Table of calculated elastic constant C11 and Poisson's ratio: crystals of the CsCl type

Calculations with EAM in LAMMPS were carried out for 10 crystals of the CsCl type. The resulting elastic constant C11 and Poisson's ratio are summarized in the table.

```
crystal  C11 (GPa)  Poisson's ratio
AgPb          69.6            0.425
TiAu         133.6            0.430
TiNi         145.8            0.351
TiPd         155.3            0.407
TiPt         173.5            0.423
CoMo         255.3            0.318
AlCo         261.7            0.223
TiMo         265.4            0.293
TaMo         312.4            0.324
TaW          352.4            0.314
```

Values of the elastic constant C11 range from 69.6 GPa for AgPb to 352.4 GPa for TaW. Crystals with a higher Poisson's ratio tend to have a lower elastic constant C11.

Counter to the trend, TiPt shows an elastic constant C11 of 173.5 GPa, which is higher than the 145.8 GPa found for TiNi, even though TiPt has the higher Poisson's ratio (0.423 against 0.351). When the table is divided into the 3 crystals that contain molybdenum and the others, mean elastic constants C11 of 277.7 GPa and 184.6 GPa are found, respectively.